Crystals that contain tantalum: maximum atomic spin moments

The table below gives the maximum atomic spin moments of 10 crystals that contain tantalum, calculated with LDA in FLEUR MaX-R8.1. The structures used had previously been relaxed with PBE. The mean atomic mass is not a calculated result but follows from the formula.

```
crystal    structure  mean atomic mass (u)  max. spin moment of an atom (μB)
TaFe2       P6_3/mmc                  97.5                              0.00
Hf3Ti2Ta3       Pmmm                 146.8                              0.00
Ta4Co7Ge6      Im-3m                  92.5                              0.33
Ta2CoMo      Heusler                 129.2                              0.77
Ta2CoW       Heusler                 151.2                              0.77
Ta4Co2WMo     P4/mmm                 140.2                              0.83
TaV2MoO8        Cmmm                  42.2                              1.27
Ta2Co21B6      Fm-3m                  57.4                              1.47
TaVO4           Cmmm                  49.3                              1.56
TaNb2VO8        P2/m                  45.5                              1.66
```

The mean atomic masses and maximum atomic spin moments broadly run in opposite directions: crystals with a higher mean atomic mass mostly show a smaller maximum atomic spin moment. The tendency does not hold for Ta2CoW and TaFe2. Here the crystal with the higher mean atomic mass, Ta2CoW (151.2 u against 97.5 u), has the larger maximum atomic spin moment (0.77 μB against 0.00 μB). Of the crystals listed, 3 contain vanadium. Their mean maximum atomic spin moment is 1.50 μB, compared with 0.60 μB for the others.